We calculate the formation energy and net spin moment per atom of 17 crystals of space group P4/nmm with PBEsol, running the unnamed code, and collect the results in this table. The mean atomic mass column needs only the formula of each crystal, not a calculation.

```
crystal     formation energy (eV/atom)  net moment per atom (μB)  mean atomic mass (u)
MnAuSb                          0.3003                      1.02                124.56
CoCu4Ag2Rh                      0.2267                      0.21                 78.97
CoNiCu4Ag2                      0.2175                      0.17                 73.44
TiMnCo4Pb2                      0.0996                      0.88                 94.12
LiMnBi2                         0.0812                      0.83                119.96
CoNiPd4                         0.0120                      0.70                 90.55
MnInGe                          0.0077                      0.74                 80.80
VAu                            −0.0222                      0.20                123.96
MgMnGe                         −0.2139                      0.63                 50.62
CaMnBi2                        −0.2208                      0.90                128.24
CoPd2IrGe2                     −0.2749                      0.04                101.54
YMnSi                          −0.6183                      0.62                 57.31
LaVBN                          −0.8175                      0.10                 53.67
LuCrAsS                        −0.8527                      0.00                 83.49
CeCrAsS                        −0.9634                      0.00                 74.77
LaCrAsS                        −1.0099                      0.00                 74.47
RuWO5                          −1.4400                      0.03                 52.13
```

Averaged over the 7 crystals that contain manganese, the net spin moment per atom comes to 0.80 μB. The other crystals give a mean of 0.14 μB. In most cases, a crystal whose formation energy is higher also has a larger net spin moment per atom. CoCu4Ag2Rh and CaMnBi2 run against this tendency: CoCu4Ag2Rh has the higher formation energy (0.2267 eV/atom against −0.2208 eV/atom), yet its net spin moment per atom is smaller (0.21 μB against 0.90 μB). One more exception comes from CoNiCu4Ag2 and MnInGe. Although CoNiCu4Ag2 has the higher formation energy, 0.2175 eV/atom compared with 0.0077 eV/atom, its net spin moment per atom of 0.17 μB is smaller than the 0.74 μB of MnInGe.

Whether all of these crystals can be made lies outside what these calculations show. Some are known only on paper.